**Formation energy, volume per atom and density calculated for crystals of space group Cmm2**

The table below lists the formation energy, volume per atom and density of 9 crystals of space group Cmm2. All values were calculated with PBE in CP2K 2026.2.

\begin{tabular}{lrrr}
\hline
crystal & formation energy (eV/atom) & volume per atom (Å³) & density (g/cm³) \\
\hline
Si5Sn2C & 0.383 & 20.92 & 3.868 \\
Si5GeSn2 & 0.132 & 24.45 & 3.825 \\
NbVMo2O8 & -2.136 & 11.09 & 5.785 \\
Al5Cu4Rh3 & -0.208 & 14.07 & 6.862 \\
TaNbMo2O8 & -2.235 & 11.60 & 7.082 \\
Al5Cu4Ir3 & -0.134 & 14.04 & 9.516 \\
ZrCo5PtGe6 & -0.235 & 14.06 & 9.235 \\
Ta3NbWMo3 & -0.087 & 16.93 & 13.580 \\
In2B2SbP3 & 0.137 & 20.17 & 4.794 \\
\hline
\end{tabular}

When the crystals were compared, those with a higher formation energy mostly also had a larger volume per atom. Si5Sn2C and Si5GeSn2 went against this. With 0.383 eV/atom, Si5Sn2C had a higher formation energy than Si5GeSn2, which had 0.132 eV/atom. Even so, the volume per atom of Si5Sn2C, 20.92 Å³, was smaller than that of Si5GeSn2, 24.45 Å³. The 3 crystals that contain molybdenum had a mean formation energy of -1.486 eV/atom, while the mean for the remaining crystals was 0.013 eV/atom.